Outward shift of the neighbours, gap between filled and empty levels and maximum shift of a host atom of point defects in crystals that contain tungsten

This section reports calculated values of the outward shift of the neighbours, gap between filled and empty levels and maximum shift of a host atom for 7 point defects in crystals that contain tungsten. All calculations were carried out in the unnamed code at the PBEsol level.

| crystal | crystal structure | defect | mean outward shift of neighbours (Å) | gap between filled and empty levels (eV) | max. shift of a host atom (Å) |
|---|---|---|---|---|---|
| K2WO4 | C2/m | W vacancy, cell of 27 atoms | -0.62 | 1.9 | 1.28 |
| W4SeS7 | – | S vacancy (site 3 of 3), sheet, cell of 35 atoms | -0.03 | 1.4 | 0.10 |
| WMo2S6 | – | Mo-on-W antisite, sheet, cell of 36 atoms | 0.00 | 1.8 | 0.00 |
| WMoO6 | P4/nmm | W-on-Mo antisite, cell of 32 atoms | 0.01 | 0.2 | 0.01 |
| Ba2CaWO6 | I4/m | Ca vacancy, cell of 39 atoms | 0.04 | 0.0 | 0.17 |
| Na6WSnO8 | P2 | O vacancy (site 4 of 4), cell of 31 atoms | 0.09 | 1.7 | 0.39 |
| WTe2 | – | W-on-Te antisite, sheet, cell of 36 atoms | 0.24 | 0.0 | 0.27 |

In general, the outward shift of the neighbours is smaller where the gap between filled and empty levels is larger. The trend does not hold for all pairs. The gap between filled and empty levels of the O vacancy in Na6WSnO8 is larger than that of the W-on-Mo antisite in WMoO6 (1.7 eV against 0.2 eV), but its outward shift of the neighbours is larger (0.09 Å against 0.01 Å).